**Mean nearest-neighbour distance and band gap of crystals of space group Cmmm: calculated values**

The table lists the mean nearest-neighbour distance and band gap of 8 crystals of space group Cmmm, calculated with PBE+U in the unnamed plane-wave code. The mean atomic mass is given for reference. It comes from the formula, not from the calculations.

| crystal | mean nearest-neighbour distance (Å) | band gap (eV) | mean atomic mass (u) |
|---|---|---|---|
| Mg7ZnO8 | 2.1185 | 3.8 | 22.7 |
| SrCaZr2O6 | 2.1916 | 3.3 | 40.6 |
| NbMoO4 | 1.9935 | 0.0 | 42.1 |
| NbRuO4 | 2.0144 | 0.0 | 43.0 |
| Mg7ZnSe8 | 2.7296 | 1.0 | 54.2 |
| TaNbO4 | 2.0317 | 0.0 | 56.3 |
| NbWO4 | 2.0072 | 0.0 | 56.8 |
| SrCaHf2O6 | 2.1820 | 3.7 | 58.1 |

Sorting by mean nearest-neighbour distance shows a tendency: a larger mean nearest-neighbour distance is usually paired with a larger band gap. One exception is Mg7ZnSe8 against Mg7ZnO8: Mg7ZnSe8 has the larger mean nearest-neighbour distance (2.7296 Å against 2.1185 Å), yet its band gap is smaller (1.0 eV against 3.8 eV).